Table of minimum direct gaps for crystals of two elements

The minimum direct gaps of 19 crystals of two elements were calculated with G0W0@PBE, using VASP, and are given in the table. Before these runs, each structure was relaxed with LDA. Mean atomic mass is taken from the formula alone.

| crystal | mean atomic mass (u) | minimum direct gap (eV) |
|---|---|---|
| BAs (zinc blende) | 42.9 | 4.136 |
| K2S (antifluorite) | 36.8 | 4.497 |
| CaSe (rock salt) | 59.5 | 4.594 |
| GeF2 (fluorite) | 36.9 | 5.849 |
| SiC (wurtzite) | 20.0 | 5.053 |
| CaS (rock salt) | 36.1 | 4.931 |
| Cu2O (Pn-3m) | 47.7 | 1.005 |
| TiO2 (P4_2/mnm) | 26.6 | 3.320 |
| SnO2 (P3_121) | 50.2 | 2.932 |
| SnO2 (P4_2/mnm) | 50.2 | 2.731 |
| ZrO2 (I4_1/amd) | 41.1 | 5.959 |
| HfO2 (rutile) | 70.2 | 5.655 |
| BaTe (rock salt) | 132.5 | 2.876 |
| PbS (rock salt) | 119.6 | 0.492 |
| BaS (rock salt) | 84.7 | 3.539 |
| SrO (zinc blende) | 51.8 | 4.941 |
| GaP (zinc blende) | 50.3 | 3.018 |
| ScN (P6_3/mmc) | 29.5 | 2.103 |
| CdF2 (fluorite) | 50.1 | 6.406 |

Of all entries, CdF2 has the largest minimum direct gap, 6.406 eV, and PbS the smallest minimum direct gap, 0.492 eV. No clear relation between mean atomic mass and minimum direct gap shows in this table. For SnO2 (P4_2/mnm) and CdF2, mean atomic mass nearly matches (50.2 u vs 50.1 u), but minimum direct gap does not (2.731 eV vs 6.406 eV).